The volume per atom and density of 12 crystals of two elements were computed at the PBE level with VASP. The table below collects the results. The column for mean atomic mass was derived from the chemical formula, not calculated.

```
crystal	structure	volume per atom (Å³)	mean atomic mass (u)	density (g/cm³)
ReCl	P4/nmm	16.1	111	11.45
YF	wurtzite	20.8	54	4.32
NbRh	Pmma	15.9	98	10.20
AsSe2	CdI2 type	25.3	78	5.09
GaP2	P6_3/mmc	18.1	44	4.03
Ta2Cu	cubic Laves	18.4	142	12.79
TiO	P4/mmm	16.7	32	3.18
AgSn2	Cmmm	24.7	115	7.74
KZr2	P6/mmm	28.6	74	4.29
TmI4	P6mm	46.7	135	4.81
Si5Te	P4/mmm	18.1	45	4.11
Mo3Si	P6_3/mmc	15.0	79	8.73
```

The calculated volume per atom was largest for TmI4 (46.7 Å³) and smallest for Mo3Si (15.0 Å³). Comparing volume per atom with density for these crystals gave no clear tendency in either direction. Density was obtained as the mean atomic mass divided by the volume per atom. With the mass in u and the volume in Å³, the quotient was multiplied by 1.6605 to give g/cm³. Ta2Cu and Si5Te had nearly the same volume per atom (18.4 Å³ and 18.1 Å³), but their density differed clearly (12.79 g/cm³ against 4.11 g/cm³).